Calculated maximum zone-centre phonon frequency without LO shift and minimum optical phonon frequency for crystals of space group P3m1

This brief covers 8 crystals of space group P3m1. For each, it gives maximum zone-centre phonon frequency without LO shift and minimum optical phonon frequency. The values come from SevenNet-l3i5 calculations run in SevenNet 0.13.0.

| crystal | max. phonon at Γ, no LO shift (cm⁻¹) | min. optical phonon at Γ (cm⁻¹) |
|---|---|---|
| Li2BrCl | 369.4 | 61.16 |
| NbMoCN | 524.6 | 47.14 |
| HgZnTe2 | 148.7 | 27.33 |
| NaLiSe2 | 262.6 | -30.59 |
| YAuSO | 471.7 | -113.63 |
| Cu4SiGeO8 | 808.3 | -141.64 |
| HfNbW2N4 | 706.7 | -161.77 |
| GaInBN3 | 1129.8 | -254.79 |

Sorting by maximum zone-centre phonon frequency without LO shift roughly reverses the order by minimum optical phonon frequency. The crystals with a higher maximum zone-centre phonon frequency without LO shift mostly show a lower minimum optical phonon frequency. Li2BrCl goes against this trend. Its maximum zone-centre phonon frequency without LO shift is higher than that of HgZnTe2, 369.4 cm⁻¹ against 148.7 cm⁻¹. Yet its minimum optical phonon frequency is higher, 61.16 cm⁻¹ against 27.33 cm⁻¹. Another departure involves NbMoCN and NaLiSe2. With 524.6 cm⁻¹, NbMoCN exceeds the 262.6 cm⁻¹ of NaLiSe2 in maximum zone-centre phonon frequency without LO shift. The minimum optical phonon frequency of NbMoCN still does not follow. At 47.14 cm⁻¹, it is higher than the -30.59 cm⁻¹ of NaLiSe2. For minimum optical phonon frequency, Li2BrCl leads with 61.16 cm⁻¹. GaInBN3 comes last with -254.79 cm⁻¹. In the table below, a negative frequency denotes an imaginary one. A structure with an imaginary frequency is not stable in this form.